### Calculated ionisation energy and band gap of films with (11-20) faces

We report calculated ionisation energy and band gap for 9 films with (11-20) faces. Calculations used PW91 in SIESTA 5.4.2. The calculations used structures relaxed at the PBEsol level.

```
crystal            crystal structure    film  ionisation energy (eV)  band gap (eV)
GaIn2SbAs2(11-20)               P3m1   6.5 Å                    4.78          0.343
ZnSnSbAs(11-20)                  R3m  10.6 Å                    4.79          0.422
Pb5Te2Se2S(11-20)                R3m   8.8 Å                    4.67          1.066
In2SbP(11-20)                   P3m1   4.4 Å                    5.15          1.645
HgCdSe2(11-20)                  P3m1   6.5 Å                    5.59          1.662
ScZnInO4(11-20)                  R3m   5.1 Å                    5.29          1.831
Cd5SeS4(11-20)                   R3m   8.3 Å                    5.86          1.833
AlInP2(11-20)                    R3m   4.0 Å                    5.67          2.075
MgZnCd2S4(11-20)                P3m1   6.0 Å                    6.12          2.620
```

Among the listed crystals, band gap is largest for MgZnCd2S4(11-20) (2.620 eV) and smallest for GaIn2SbAs2(11-20) (0.343 eV). The data show a general trend of ionisation energy rising with band gap.

Pb5Te2Se2S(11-20) deviates from this trend: its band gap (1.066 eV) exceeds that of GaIn2SbAs2(11-20) (0.343 eV), yet its ionisation energy (4.67 eV) is lower than that of GaIn2SbAs2(11-20) (4.78 eV). The band gap averages 0.803 eV over the 3 entries that contain antimony and 1.848 eV over all other entries.